A comparison of elastic constant C11, elastic constant C33 and volume per atom among crystals of three elements

Using SevenNet-l3i5 calculations run in SevenNet 0.13.0, the elastic constant C11, elastic constant C33 and volume per atom were determined for 13 crystals of three elements. The results are shown below. The column for the mean atomic mass requires no calculation, as its values are determined by the chemical formula alone.

| crystal | C11 (GPa) | mean atomic mass (u) | C33 (GPa) | volume per atom (Å³) |
|---|---|---|---|---|
| MoSiGe (P4/mmm) | 262.6 | 66 | 452.6 | 14.6 |
| Al2CoRu (P4/mmm) | 318.5 | 53 | 287.9 | 12.7 |
| LuGa3O6 (R3) | 299.7 | 48 | 240.7 | 10.9 |
| ScIn3O6 (R3) | 259.4 | 49 | 205.7 | 12.9 |
| LaIrGe (I4_1md) | 126.5 | 135 | 158.6 | 23.2 |
| MgRhP2 (R3m) | 94.5 | 47 | 98.2 | 20.7 |
| InCuSe2 (R-3m) | 81.7 | 84 | 94.9 | 20.7 |
| ScAgF4 (R-3m) | 107.5 | 38 | 92.2 | 13.8 |
| MgHfAs2 (I-42d) | 62.7 | 88 | 67.7 | 28.1 |
| BiAsS4 (I4_1/a) | 66.2 | 69 | 61.3 | 23.3 |
| In2AuSb3 (P-3m1) | 38.8 | 132 | 45.0 | 28.0 |
| Ge3Sn3P8 (R3) | 29.6 | 59 | 39.5 | 22.1 |
| KBiF6 (P4_2/mcm) | 24.8 | 45 | 24.4 | 18.8 |

The elastic constant C11 ranges from 24.8 GPa for KBiF6 to 318.5 GPa for Al2CoRu. Sorting the crystals by elastic constant C33 reveals a general tendency for the elastic constant C11 to be higher where the elastic constant C33 is higher. A counterexample is provided by MoSiGe, whose elastic constant C33 of 452.6 GPa is higher than the 287.9 GPa of Al2CoRu, while its elastic constant C11 of 262.6 GPa is lower than that of Al2CoRu, which is 318.5 GPa.